**Substitution energy and density of states near the Fermi level computed for point defects in crystals that contain tin**

We used VASP 6.6.1 with PBEsol to calculate the substitution energy and density of states near the Fermi level of 12 point defects in crystals that contain tin, and the table summarizes what came out.

| crystal | crystal structure | defect | substitution energy (eV) | DOS within 0.4 eV of the Fermi level (states/eV per atom) |
|---|---|---|---|---|
| Si5Sn3 | P1 | As-doped, cell of 32 atoms | 0.272 | 0.21 |
| GeSn2Te4 | P-1 | Bi-doped, cell of 35 atoms | 0.141 | 0.38 |
| AuSn | NiAs type | Bi-doped, cell of 32 atoms | 1.444 | 0.39 |
| HfCo2Sn | Heusler | Pd-doped, cell of 32 atoms | -0.119 | 0.60 |
| Ca2SnPCl3 | P4/mmm | S-doped, cell of 28 atoms | -0.986 | 0.16 |
| Zr10Sn7 | P-31m | In-doped, cell of 34 atoms | 0.929 | 0.70 |
| In4Sn3Pb | I-42m | Bi-doped, cell of 32 atoms | -0.214 | 0.52 |
| CuSn | NiAs type | Co-doped, cell of 32 atoms | -0.130 | 0.33 |
| Ge3Sn | R3m | Bi-doped, cell of 28 atoms | 0.951 | 0.15 |
| Li4NiHg2Sn | R3m | Cu-doped, cell of 32 atoms | -0.037 | 0.33 |
| SiSn | Cm | Sb-doped, cell of 32 atoms | 0.384 | 0.20 |
| CdAuSn2 | P-3m1 | Mg-doped, cell of 36 atoms | -0.567 | 0.36 |

Across the table, the substitution energy ranges from -0.986 eV for S-doped Ca2SnPCl3 to 1.444 eV for Bi-doped AuSn. Within this table, the substitution energy and the density of states near the Fermi level show no clear relation to each other.

The defects are neutral, and their energies are for atoms exchanged with the pure elements.